## Calculated band gap and energy above the bulk for sheets that contain tellurium

We start from 11 sheets that contain tellurium. For each of them the table gives the band gap and energy above the bulk, calculated at the r2SCAN+D3(BJ) level with GPAW 26.7.0.

<table>
<tr><th>crystal</th><th>form</th><th>band gap (eV)</th><th>energy above the bulk (J/m²)</th></tr>
<tr><td>GeTeSe</td><td>2 layers</td><td>0.000</td><td>0.36</td></tr>
<tr><td>NbRhTe2Se2</td><td>2 layers</td><td>0.000</td><td>0.44</td></tr>
<tr><td>GeSnBi4Te8</td><td>2 layers</td><td>0.000</td><td>0.35</td></tr>
<tr><td>TaIrTe4</td><td>2 layers</td><td>0.000</td><td>0.44</td></tr>
<tr><td>InSbTe2S</td><td>2 layers</td><td>0.000</td><td>0.38</td></tr>
<tr><td>PtTe</td><td>single layer</td><td>0.000</td><td>0.78</td></tr>
<tr><td>GaSb3Te2Se4</td><td>2 layers</td><td>0.240</td><td>0.33</td></tr>
<tr><td>CrSiTe3</td><td>2 layers</td><td>0.730</td><td>0.33</td></tr>
<tr><td>Sb4Te2Se3S</td><td>single layer</td><td>0.979</td><td>0.35</td></tr>
<tr><td>In4Te2SeS</td><td>2 layers</td><td>1.089</td><td>0.26</td></tr>
<tr><td>GaTe</td><td>single layer</td><td>1.856</td><td>0.24</td></tr>
</table>

Compare the band gap with the energy above the bulk: where the first is larger, the second is usually lower. The tendency does not hold for Sb4Te2Se3S and GaSb3Te2Se4. The band gap of Sb4Te2Se3S is larger, 0.979 eV against 0.240 eV, but its energy above the bulk, 0.35 J/m², is higher than that of GaSb3Te2Se4, 0.33 J/m². No crystal in the table exceeds PtTe in energy above the bulk (0.78 J/m²), and none falls below GaTe (0.24 J/m²).